Calculated band gap, electron affinity and ionisation energy for films with (10-10) faces that contain phosphorus

The table below lists the band gap, electron affinity and ionisation energy of 11 films with (10-10) faces that contain phosphorus, all calculated with HSE06@PBE in GPAW 26.7.0. The atomic positions and cells were relaxed with PBEsol first, and the calculations here were run on those structures.

| crystal | crystal structure | film | band gap (eV) | electron affinity (eV) | ionisation energy (eV) |
|---|---|---|---|---|---|
| AlP(10-10) | wurtzite | 16.7 Å | 2.566 | 3.6 | 6.2 |
| InP(10-10) | wurtzite | 3.6 Å | 2.421 | 3.3 | 5.7 |
| Al6SbAs3P2(10-10) | P31m | 18.1 Å | 2.101 | 3.6 | 5.7 |
| GaP(10-10) | wurtzite | 13.3 Å | 2.012 | 3.6 | 5.6 |
| Al3In3SbAs3P2(10-10) | P31m | 12.4 Å | 1.728 | 3.7 | 5.4 |
| BP(10-10) | wurtzite | 5.5 Å | 1.706 | 4.2 | 5.9 |
| Ga3As2P(10-10) | P6_3mc | 10.2 Å | 1.697 | 3.6 | 5.3 |
| BaP2C(10-10) | R-3m | 7.5 Å | 1.582 | 3.2 | 4.7 |
| CaLiP(10-10) | P-62m | 12.0 Å | 1.571 | 1.7 | 3.3 |
| BaNaP(10-10) | P-62m | 6.8 Å | 1.086 | 1.9 | 3.0 |
| Ga3Sb2P(10-10) | – | 11 Å, P at the surface | 0.916 | 4.3 | 5.2 |

Broadly, the crystals with a higher ionisation energy are the ones with a larger band gap, though there are exceptions. One exception is BP(10-10) compared with GaP(10-10): the ionisation energy of BP(10-10) is higher (5.9 eV against 5.6 eV), but its band gap is smaller, at 1.706 eV against 2.012 eV. With 5.3 eV and 5.2 eV, Ga3As2P(10-10) and Ga3Sb2P(10-10) are almost level in ionisation energy. Their band gap is another matter: 1.697 eV against 0.916 eV. Split the table by whether the crystals contain aluminium: the 3 that do average 2.132 eV in band gap, the others 1.624 eV.